This table gives 6 point defects in crystals that contain zirconium with their substitution energy, gap between filled and empty levels and maximum atomic spin moment, calculated in Quantum ESPRESSO with PBEsol.

| crystal | crystal structure | defect | substitution energy (eV) | gap between filled and empty levels (eV) | max. spin moment of an atom (μB) |
|---|---|---|---|---|---|
| BaSrZrTiO6 | P4_2/m | V-doped, cell of 40 atoms | 3.14 | 0.12 | 0.66 |
| ZrSi3O8 | C2 | N-doped, cell of 24 atoms | 5.21 | 0.65 | 0.50 |
| Sr2ZrTiO6 | I4/m | P-doped, cell of 40 atoms | 7.55 | 0.50 | 0.32 |
| ZrTi3O8 | Pm | Ga-doped, cell of 24 atoms | 6.38 | 0.00 | 0.16 |
| ZrHfO4 | Pban | La-doped, cell of 24 atoms | 2.85 | 0.00 | 0.08 |
| ZrO2 | P4_2/nmc | Y-doped, cell of 24 atoms | 2.20 | 0.00 | 0.07 |

Crystals with a larger gap between filled and empty levels mostly have a larger maximum atomic spin moment, with some exceptions. N-doped ZrSi3O8 and V-doped BaSrZrTiO6 go against this: N-doped ZrSi3O8 has the larger gap between filled and empty levels (0.65 eV against 0.12 eV) but the smaller maximum atomic spin moment (0.50 μB against 0.66 μB).

Neutral defects only. Energies assume exchange of atoms with the pure elements.